### Point defects in crystals that contain oxygen: density of states near the Fermi level and maximum atomic spin moment

Here, 7 point defects in crystals that contain oxygen are listed with their density of states near the Fermi level and maximum atomic spin moment. Each value was computed with LDA in SIESTA 5.4.2. The atomic positions and cells were relaxed with r2SCAN beforehand.

```json
[
  {"crystal": "Sr2AlMoO6", "crystal structure": "Fm-3m", "defect": "O interstitial, cell of 41 atoms", "DOS within 0.4 eV of the Fermi level (states/eV per atom)": 0.304, "max. spin moment of an atom (μB)": 0.3},
  {"crystal": "SrRuO3", "crystal structure": "I4/mcm", "defect": "16.7% N", "DOS within 0.4 eV of the Fermi level (states/eV per atom)": 0.466, "max. spin moment of an atom (μB)": 0.3},
  {"crystal": "Al2NiO4", "crystal structure": "spinel", "defect": "Sn-doped, cell of 56 atoms", "DOS within 0.4 eV of the Fermi level (states/eV per atom)": 0.464, "max. spin moment of an atom (μB)": 1.5},
  {"crystal": "IrO2", "crystal structure": "P4_2/mnm", "defect": "Mn-doped, cell of 24 atoms", "DOS within 0.4 eV of the Fermi level (states/eV per atom)": 0.490, "max. spin moment of an atom (μB)": 2.2},
  {"crystal": "Fe2O3", "crystal structure": "R-3c", "defect": "4.17% F", "DOS within 0.4 eV of the Fermi level (states/eV per atom)": 1.224, "max. spin moment of an atom (μB)": 3.4},
  {"crystal": "Ba2IrO4", "crystal structure": "I4/mmm", "defect": "Fe-doped, cell of 35 atoms", "DOS within 0.4 eV of the Fermi level (states/eV per atom)": 0.471, "max. spin moment of an atom (μB)": 3.6},
  {"crystal": "FeCO3", "crystal structure": "R-3c", "defect": "12.5% B", "DOS within 0.4 eV of the Fermi level (states/eV per atom)": 0.687, "max. spin moment of an atom (μB)": 3.7}
]
```

The highest density of states near the Fermi level in the table belongs to Fe2O3 with 4.17% F (1.224 states/eV per atom). The lowest density of states near the Fermi level belongs to the O interstitial in Sr2AlMoO6 (0.304 states/eV per atom). In most cases, a higher density of states near the Fermi level goes with a larger maximum atomic spin moment. Comparing SrRuO3 with 16.7% N and Sn-doped Al2NiO4 shows an exception. The density of states near the Fermi level is higher for SrRuO3 with 16.7% N (0.466 states/eV per atom) than for Sn-doped Al2NiO4 (0.464 states/eV per atom). The maximum atomic spin moment, however, is smaller for SrRuO3 with 16.7% N (0.3 μB) than for Sn-doped Al2NiO4 (1.5 μB).